# Calculated density of states near the Fermi level, density and lattice parameter a of crystals of space group F-43m

Listed here are 11 crystals of space group F-43m together with their density of states near the Fermi level, density and lattice parameter a, which were computed with LAK using VASP.

```
crystal     DOS within 0.2 eV of the Fermi level (states/eV per atom)  density (g/cm³)   a (Å)
AlNi2Ag                                                          0.60              7.8  5.9988
Li2GaPt                                                          0.32              8.2  6.0785
Fe2RuSn                                                          0.73              9.1  6.2352
Li2AuGe                                                          0.25              7.7  6.2413
Li2AlAg                                                          0.31              3.9  6.3467
TaRuW2                                                           0.66             16.6  6.3834
NbVMo2                                                           0.85              8.5  6.3960
NbWMo2                                                           0.46             11.5  6.4642
TiNbMo2                                                          1.18              8.1  6.4871
KLaTiNbO6                                                        0.23              5.4  7.9962
BaSrZrNbO6                                                       0.25              5.8  8.3476
```

At one end of the range stands TiNbMo2, whose density of states near the Fermi level of 1.18 states/eV per atom is the highest in the table, and at the other end KLaTiNbO6, with 0.23 states/eV per atom. The density and the density of states near the Fermi level tend to rise together: where the density is higher, the density of states near the Fermi level is mostly higher too.

The tendency does not hold for every pair. NbWMo2 has the higher density (11.5 g/cm³ against 8.1 g/cm³ for TiNbMo2), yet its density of states near the Fermi level of 0.46 states/eV per atom is lower than that of TiNbMo2, at 1.18 states/eV per atom. Although the density of Li2GaPt (8.2 g/cm³) is almost equal to that of TiNbMo2 (8.1 g/cm³), their densities of states near the Fermi level differ markedly, at 0.32 states/eV per atom and 1.18 states/eV per atom. The 3 crystals that contain molybdenum have a mean density of states near the Fermi level of 0.83 states/eV per atom, while the remaining ones average 0.42 states/eV per atom.